## Calculated volume per atom and formation energy of crystals that contain scandium

This table summarizes calculated values of volume per atom and formation energy for 13 crystals that contain scandium. Each value comes from r2SCAN, as implemented in the unnamed plane-wave code.

```
crystal      structure  volume per atom (Å³)  formation energy (eV/atom)
ScMnO3            R-3c                 10.46                     -2.8181
Li2ScInO4        I-4m2                 10.53                     -2.5825
Sc2AlInN4         Pmmm                 10.98                     -1.3184
Sc3InN4           C2/c                 11.69                     -1.6026
Y2Sc3AlN6           C2                 12.12                     -1.8544
Y3Sc2InN6         P3m1                 13.21                     -1.6625
YSc2Cu3O6         C2/m                 13.54                     -2.5888
LaSc2N3          P-3m1                 13.55                     -1.7995
ScCr2         P6_3/mmc                 14.73                      0.3797
ScCuGe           P-62m                 16.10                     -0.7194
Sc2GeTe2S2        Imm2                 25.18                     -1.1714
YScSb           P4/nmm                 25.63                     -1.0286
ScGeBiTe2S2       Imm2                 28.41                     -0.6528
```

On the whole, the formation energy is higher where the volume per atom is larger, although the trend is not strict. Among the departures from this tendency is YSc2Cu3O6. Its volume per atom of 13.54 Å³ exceeds the 10.98 Å³ of Sc2AlInN4, whereas its formation energy (-2.5888 eV/atom) is lower than the -1.3184 eV/atom found for Sc2AlInN4.

The mean formation energy is -2.6631 eV/atom among the 3 crystals that contain oxygen and -1.1430 eV/atom among the remaining ones. In terms of formation energy, the table spans from ScMnO3, at -2.8181 eV/atom, up to ScCr2, at 0.3797 eV/atom.